## Calculated surface energy and mean nearest-neighbour distance of films with (010) faces

This table gives the surface energy and mean nearest-neighbour distance of 9 films with (010) faces as calculated with PET-OMAD-S+D3(BJ) in UPET.

| crystal | crystal structure | film | surface energy (J/m²) | mean nearest-neighbour distance (Å) |
|---|---|---|---|---|
| HfTiO4(010) | P2_12_12 | 10.1 Å | 1.68 | 1.8842 |
| HfSnO4(010) | P2_1/m | 6.9 Å | 1.67 | 1.9859 |
| SnSiO4(010) | Cmmm | 12.8 Å | 1.64 | 1.8407 |
| La2MgTiO6(010) | P2_1/c | 5.6 Å | 1.28 | 1.9930 |
| Al4SbAs3(010) | Cm | 10.4 Å | 0.97 | 2.4515 |
| AlGaInAs3(010) | Imm2 | 6.2 Å | 0.93 | 2.4780 |
| Sb4Te3Se3(010) | C2/m | 8.3 Å | 0.68 | 2.6771 |
| Bi3SbTe4Se2(010) | Cm | 4.3 Å | 0.59 | 2.7323 |
| ZnCd3Se4(010) | Cm | 8.4 Å | 0.52 | 2.4900 |

The highest surface energy in this set belongs to HfTiO4(010) (1.68 J/m²) and the lowest to ZnCd3Se4(010) (0.52 J/m²). As a rule, where the surface energy is higher, the mean nearest-neighbour distance is smaller. Compare HfTiO4(010) with SnSiO4(010): although HfTiO4(010) has the higher surface energy, 1.68 J/m² as opposed to 1.64 J/m², its mean nearest-neighbour distance (1.8842 Å) is larger than that of SnSiO4(010) (1.8407 Å). For the 4 crystals that contain oxygen, the surface energy averages 1.57 J/m². The others average 0.74 J/m².